**A comparison of density of states near the Fermi level and work function in films that contain tungsten**

The table gives calculated values of the density of states near the Fermi level and work function for 10 films that contain tungsten. The calculations were done in VASP 6.6.1 with PBEsol.

| crystal | crystal structure | film | DOS within 0.2 eV of the Fermi level (states/eV per atom) | work function (eV) |
|---|---|---|---|---|
| WMo2(001) | I4/mmm | 4.7 Å | 2.02 | 4.155 |
| TiW2(11-20) | CdI2 type | 4.4 Å | 1.41 | 4.631 |
| MnCo2Ni2Pt2W(110) | – | 8 Å, W at the surface | 1.18 | 5.268 |
| Ta5Re2W5Mo3(100) | – | 8 Å, Re at the surface | 1.00 | 4.225 |
| NiW(110) | P4/mmm | 11.3 Å | 0.92 | 4.470 |
| NbWSi3Ge(010) | Amm2 | 6.9 Å | 0.73 | 4.310 |
| Pt2W5Si5Ge3(100) | – | 8 Å, Pt at the surface | 0.71 | 4.934 |
| W3Mo2(001) | C2/m | 14.9 Å | 0.68 | 3.930 |
| WAs(110) | I4_1md | 7.1 Å | 0.60 | 4.554 |
| W3Si4Ge2(001) | C2/m | 18.0 Å | 0.40 | 4.156 |

MnCo2Ni2Pt2W(110) has the largest work function in the table (5.268 eV), while the smallest work function belongs to W3Mo2(001) (3.930 eV). Knowing the density of states near the Fermi level of a crystal here does not say much about its work function. The mean work function is 4.103 eV for the 3 crystals that contain molybdenum and 4.618 eV for the others.